**Crystals of three elements: effective hole mass and minimum direct gap**

For 12 crystals of three elements, this entry gives effective hole mass and minimum direct gap as obtained from SCAN calculations in VASP 6.6.1. The geometries used here come from an earlier relaxation with r2SCAN. The column of mean atomic masses is taken from the formulas and not from the calculations.

| crystal | structure | hole mass (mₑ) | minimum direct gap (eV) | mean atomic mass (u) |
|---|---|---|---|---|
| YSc4N5 | R-3m | 0.4 | 1.2 | 34 |
| YScN2 | P4/nmm | 0.4 | 0.5 | 40 |
| Sc4Al3N7 | R3m | 0.5 | 1.8 | 26 |
| Na2SnAs2 | Ibam | 0.5 | 1.1 | 63 |
| Sc3InN4 | P2_1/m | 0.6 | 1.3 | 38 |
| Sc4GaN5 | R-3m | 0.6 | 1.7 | 32 |
| GaInS3 | R3c | 0.7 | 0.9 | 56 |
| MgTi2O5 | Cmcm | 1.1 | 3.3 | 25 |
| ZrGeO4 | P2_1/c | 1.9 | 3.1 | 38 |
| Ca2GeO4 | Pbam | 1.9 | 3.5 | 31 |
| Si2SnO6 | C222 | 1.9 | 3.9 | 30 |
| Mg2SnF6 | P-62m | 3.0 | 4.6 | 31 |

A larger effective hole mass goes, on the whole, with a larger minimum direct gap. GaInS3 runs against this tendency: its effective hole mass of 0.7 mₑ is larger than that of Sc4Al3N7 (0.5 mₑ), yet its minimum direct gap, 0.9 eV, is smaller than the 1.8 eV of Sc4Al3N7.